# Calculated net spin moment per atom and density of states near the Fermi level of films that contain cobalt

This entry collects the net spin moment per atom and density of states near the Fermi level of 9 films that contain cobalt. The values are results of vdW-DF calculations performed with SIESTA. The crystal structures had previously been relaxed with PBEsol, and these calculations were made on the relaxed structures.

```
crystal        crystal structure                     film  net moment per atom (μB)  DOS within 0.2 eV of the Fermi level (states/eV per atom)
Fe3Co2Ni(110)             P4/mmm                    8.0 Å                     2.070                                                       0.70
Co2Pd(100)                  Immm                    3.9 Å                     1.372                                                       1.20
CoNi2(0001)            CdI2 type                    6.0 Å                     1.060                                                       1.38
Co2Ir3(001)                    –  10 Å, Co at the surface                     0.810                                                       1.33
CoNi6(100)                  C2/m                    9.9 Å                     0.798                                                       1.41
CoRu(0001)                     –   8 Å, Co at the surface                     0.781                                                       1.37
CoNiRu(010)               P2_1/m                    6.4 Å                     0.639                                                       1.54
CoNiB(110)                  Fmmm                    7.1 Å                     0.312                                                       0.98
CoSi(110)              CsCl type                    9.7 Å                     0.175                                                       0.65
```

No clear relation between the net spin moment per atom and the density of states near the Fermi level can be discerned in this table. The values of density of states near the Fermi level lie between 0.65 states/eV per atom, found for CoSi(110), and 1.54 states/eV per atom, found for CoNiRu(010).